### Table of band gaps for crystals of two elements

This table contains calculated band gaps for 10 crystals of two elements. Method: PBE+D3. Code: VASP 6.6.1. The atomic positions and cell shapes come from an earlier relaxation with PBEsol. Mean atomic mass: computed from the formula, independent of the calculations.

```
crystal    structure  band gap (eV)  mean atomic mass (u)
AlP      zinc blende          1.589                    29
Al11In          Amm2          0.000                    34
Ga2O3           C2/m          2.286                    37
ZnAl2           Immm          0.000                    40
TeO2        P4_32_12          2.989                    53
LiI         wurtzite          4.491                    67
GeSn       NiAs type          0.000                    96
SrTe       rock salt          1.629                   108
Sn3Sb4        P6_3/m          0.000                   120
SnBi            Cmce          0.000                   164
```

The mean atomic mass does not follow the band gap in any consistent way here. Crystals that contain tin (3 in the table) average 0.000 eV in band gap, against 1.855 eV for the others.

Band gaps calculated with PBE+D3 are usually smaller than measured ones.